**Birefringence, refractive index and minimum direct gap of crystals that contain oxygen**

This table covers 6 crystals that contain oxygen. The columns give birefringence, refractive index and minimum direct gap, calculated with PBE+D3(BJ) using Quantum ESPRESSO. The geometries used here were relaxed with PBEsol first.

| crystal | structure | birefringence, extraordinary less ordinary index | long-wavelength refractive index | minimum direct gap (eV) |
|---|---|---|---|---|
| La2O3 | P-3m1 | -0.0183 | 2.189 | 4.0 |
| LaClO | P4/nmm | -0.0521 | 2.092 | 4.1 |
| KClO3 | R3m | -0.1238 | 1.565 | 5.1 |
| KBrO3 | R3m | -0.1434 | 1.733 | 3.6 |
| LaIO | P4/nmm | -0.1619 | 2.202 | 3.3 |
| KIO3 | R3m | -0.1655 | 2.017 | 2.2 |

The largest minimum direct gap belongs to KClO3. The smallest belongs to KIO3. The minimum direct gap and the birefringence tend to rise together.

One exception involves KClO3 and La2O3. Of the two, KClO3 has the larger minimum direct gap, 5.1 eV to 4.0 eV. Its birefringence, at -0.1238, is lower than the -0.0183 of La2O3. Each step down the group in KClO3 5.1 eV, KBrO3 3.6 eV, KIO3 2.2 eV brings a drop in the minimum direct gap.